## Crystals of space group P6_3mc, calculated band gaps

Band gaps were calculated for 15 crystals of space group P6_3mc with LDA in FLEUR and are collected below. Crystal structures were relaxed with PBE+D3(BJ) before these calculations. Mean atomic mass: taken from the formula, not computed.

```
crystal  mean atomic mass (u)  band gap (eV)
SnTe2                     125           0.00
HfTeS                     113           0.00
MoTeSe                    101           0.53
ReSeS                      99           0.00
TaSeS                      97           0.00
GaInSe2                    86           0.20
TiTeSe                     85           0.00
HfS2                       81           0.80
ZrSeS                      67           0.00
Ga2SeS                     63           0.97
GaInS2                     62           0.75
TiSeS                      53           0.00
SnO2                       50           1.49
GaN                        42           1.28
Al2SeS                     41           1.11
```

Crystals with a larger band gap mostly have a lower mean atomic mass. Counterexample: band gap of MoTeSe is larger than that of ZrSeS (0.53 eV, 0.00 eV), yet the mean atomic mass of MoTeSe is higher (101 u, 67 u).